Crystals of space group Imma: computed shear modulus and formation energy

The following table holds the shear modulus and formation energy of 19 crystals of space group Imma. All values come from calculations with MACE-MPA-0 in MACE 0.3.16.

```
crystal	shear modulus (GPa)	formation energy (eV/atom)
TaAlCu	101.7	-0.29
AlCuW	94.0	-0.06
AlInO3	93.5	-2.36
ScAlO3	88.7	-3.34
LuYZr2O7	87.5	-3.57
La2ZrHfO7	84.5	-3.71
ZnCdSb2O7	81.3	-1.49
NbVMn	79.8	-0.23
Y2BiSbO7	74.8	-2.54
Y2NbBiO7	72.4	-2.87
TiSnO3	69.3	-2.36
MnFeCoS4	49.3	-0.46
FeCoSi4	39.0	-0.39
MgZnSiS4	27.4	-0.71
CsAlSO	26.0	-1.90
VSnS4	23.8	-0.56
Pb2SeS	22.7	-0.56
ZrSnS4	22.7	-0.92
MoSnSe4	12.8	-0.33
```

The formation energy is highest for AlCuW, at -0.06 eV/atom, and lowest for La2ZrHfO7, at -3.71 eV/atom. For these crystals, knowing the shear modulus tells us little about the formation energy. The 9 crystals that contain oxygen have a mean formation energy of -2.68 eV/atom, and the others have one of -0.45 eV/atom. AlCuW and AlInO3 have nearly the same shear modulus (94.0 GPa and 93.5 GPa), but clearly different values of the formation energy (-0.06 eV/atom and -2.36 eV/atom).